## The density and mean nearest-neighbour distance of crystals of four elements

Here we compare 10 crystals of four elements by their density and mean nearest-neighbour distance. The values are not measured but calculated, with r2SCAN+D4 in VASP. Note the difference in kind: the mean atomic mass comes from the formula, not from the calculations.

```
crystal      structure  density (g/cm³)  mean nearest-neighbour distance (Å)  mean atomic mass (u)
GaInAg2Te4        Fmm2              5.9                                 2.70                   114
GaSb3Te2Se4         Cm              5.9                                 2.73                   101
AlInTeSe            Pm              4.7                                 2.56                    87
BiSbBr2O2         Imma              7.0                                 2.52                    87
Ag5PS4Cl2         Amm2              5.1                                 2.33                    64
CsAl2AgO4        P-6m2              5.7                                 2.07                    45
GaBAsN           P-6m2              4.4                                 1.89                    42
BaAlAuH6         F-43m              5.3                                 1.95                    41
AlB2AsP2         I-4m2              3.4                                 2.08                    31
Li2H2SeO5         P2_1              2.7                                 1.50                    17
```

Crystals with a higher mean atomic mass mostly have a higher density as well. An exception is AlInTeSe: its mean atomic mass is higher than that of CsAl2AgO4 (87 u against 45 u), yet its density is lower (4.7 g/cm³ against 5.7 g/cm³). The heavier atoms of AlInTeSe would by themselves make it denser than CsAl2AgO4. They occupy more space, however, at 30.47 Å³ per atom against 12.99 Å³, and this is what makes AlInTeSe the less dense crystal, because density is the mean atomic mass divided by the volume per atom. No crystal in the table exceeds BiSbBr2O2 in density, which reaches 7.0 g/cm³ there, and none falls below Li2H2SeO5, at 2.7 g/cm³. Calculations of this kind do not show whether all of these crystals can actually be made, and some of them exist only on paper.